For 10 point defects in crystals that contain tantalum, the table gives the gap between filled and empty levels and defect formation energy that CP2K yields at the PBEsol level.

| crystal | crystal structure | defect | gap between filled and empty levels (eV) | defect formation energy (eV) |
|---|---|---|---|---|
| TaNbN2 | Imm2 | Ta vacancy, cell of 35 atoms | 0.000 | 4.2 |
| Ta2As3P | Cm | N interstitial, cell of 37 atoms | 0.000 | 1.5 |
| BaTaSbO6 | P312 | Sb interstitial, cell of 28 atoms | 0.107 | 2.3 |
| TaNbP4 | Cm | N interstitial, cell of 37 atoms | 0.000 | 2.0 |
| YTaO4 | P2/c | O vacancy (4-fold site), cell of 23 atoms | 1.202 | 6.2 |
| Ta4SeS3N4 | I4mm | S vacancy (next to 4 N, 4 S and 5 Ta), cell of 23 atoms | 0.000 | 1.8 |
| Ta2O5 | Cmmm | O interstitial, cell of 29 atoms | 2.124 | 4.8 |
| Ta2Se5 | Pbam | Ta interstitial, cell of 29 atoms | 0.000 | 2.0 |
| Li2TaNbO6 | R3 | Li interstitial, cell of 41 atoms | 0.000 | −0.5 |
| TaNbAl2N4O2 | P1 | N vacancy (site 1 of 4), cell of 29 atoms | 0.184 | 4.4 |

At 6.2 eV, the defect formation energy of the O vacancy in YTaO4 exceeds that of every other crystal here, and at −0.5 eV, the defect formation energy of the Li interstitial in Li2TaNbO6 falls below all the rest. A higher defect formation energy tends to go with a larger gap between filled and empty levels in this set. An exception is the Ta vacancy in TaNbN2, whose defect formation energy of 4.2 eV is higher than that of the Sb interstitial in BaTaSbO6 (2.3 eV), while its gap between filled and empty levels, 0.000 eV, is smaller than that of the Sb interstitial in BaTaSbO6, 0.107 eV.